Computed Debye temperature and Young's modulus for a set of crystals that contain gallium

With SevenNet, the Debye temperature and Young's modulus were computed at the SevenNet-l3i5+D3(BJ) level for 8 crystals that contain gallium, which are collected in the following table.

```
crystal	elastic Debye temperature (K)	Young's modulus (GPa)
GaAlN2 (P3m1)	699	264
ScAl2GaO6 (P-3m1)	723	250
AlGaCu2O4 (P2/m)	506	167
ScGaIn2O6 (P-6m2)	468	165
Al4GaAs4P (I-4)	340	83
GaCu2BSe4 (I-4)	259	65
Ga3In2As4N (R3m)	237	59
Sc2AlGaSe6 (Cm)	238	52
```

The Debye temperature ranges from 237 K for Ga3In2As4N to 723 K for ScAl2GaO6. Crystals with a higher Young's modulus tend to have a higher Debye temperature as well. Against this tendency, the Debye temperature of GaAlN2 (699 K) is lower than that of ScAl2GaO6 (723 K), even though the Young's modulus of GaAlN2 (264 GPa) is higher than that of ScAl2GaO6 (250 GPa). Of the crystals listed, 3 contain oxygen. Their mean Debye temperature is 566 K, against 355 K for the remaining entries.